Below are minimum optical phonon frequency, formation energy and maximum zone-centre phonon frequency without LO shift for 8 crystals of space group C2/m. All values come from PBEsol calculations run in the unnamed plane-wave code.

| crystal | min. optical phonon at Γ (cm⁻¹) | formation energy (eV/atom) | max. phonon at Γ, no LO shift (cm⁻¹) |
|---|---|---|---|
| SrCaCd4As4 | 47 | -0.6041 | 188.60 |
| Rb2CuAuO2 | 38 | -0.8797 | 606.32 |
| YScN2 | 97 | -1.8955 | 609.78 |
| YGa4N5 | -116 | -0.4497 | 669.37 |
| AlInCu2O4 | 105 | -1.5792 | 705.31 |
| YAlN2 | -108 | -1.2944 | 711.42 |
| HfTiO4 | 35 | -3.2935 | 803.49 |
| SnSiO4 | -80 | -2.0451 | 1141.24 |

The formation energy ranges from -3.2935 eV/atom for HfTiO4 to -0.4497 eV/atom for YGa4N5. Formation energy and maximum zone-centre phonon frequency without LO shift mostly change in opposite directions, with higher formation energies going along with lower maximum zone-centre phonon frequencies without LO shift.

Compare YGa4N5 and Rb2CuAuO2. With -0.4497 eV/atom, the formation energy of YGa4N5 is higher than the -0.8797 eV/atom of Rb2CuAuO2, yet its maximum zone-centre phonon frequency without LO shift, 669.37 cm⁻¹, is higher than 606.32 cm⁻¹. Splitting the table by whether the crystals contain oxygen gives a mean formation energy of -1.9494 eV/atom for those 4 and -1.0609 eV/atom for the others. Where the table shows a negative phonon frequency, the mode is imaginary and the structure is not stable in this form. These results do not establish that all of the crystals can be synthesized, and some exist only as calculated structures.